The table lists density, formation energy and mean nearest-neighbour distance for 11 crystals that contain barium, calculated with SevenNet-0 in SevenNet. The mean atomic mass is not a calculated result. It follows from the formula.

```
crystal              density (g/cm³)  formation energy (eV/atom)  mean atomic mass (u)  mean nearest-neighbour distance (Å)
BaTiAl2O6 (Imm2)                 5.1                       -2.80                  33.5                                 1.94
Ba2ScNbO6 (Pmm2)                 5.8                       -3.07                  50.9                                 2.17
BaHf2PbO6 (I-42m)                9.1                       -3.01                  79.8                                 2.23
BaSrZrHfO6 (P4/nmm)              6.6                       -3.33                  59.1                                 2.25
Ba3Zr2NbO9 (P4/mmm)              6.1                       -3.11                  55.4                                 2.27
Ba3ZrHf2O9 (P4/mmm)              7.4                       -3.37                  66.9                                 2.28
Ba2SrZr3O9 (Cmmm)                5.7                       -3.25                  52.0                                 2.29
BaCo2AsP (I4mm)                  6.3                       -0.78                  72.2                                 2.46
BaO (P4/nmm)                     5.7                       -2.41                  76.7                                 2.61
BaSrI2F2 (P2_1/m)                4.0                       -2.91                  86.1                                 2.75
BaAg2Se2 (P-3m1)                 6.2                       -0.91                 102.2                                 2.88
```

Mean nearest-neighbour distance ranges from 1.94 Å for BaTiAl2O6 to 2.88 Å for BaAg2Se2. Where the mean nearest-neighbour distance is larger, the mean atomic mass is usually higher too. Compare Ba2SrZr3O9 and BaHf2PbO6: the mean nearest-neighbour distance is larger for Ba2SrZr3O9 (2.29 Å, against 2.23 Å), but the mean atomic mass is lower (52.0 u, against 79.8 u).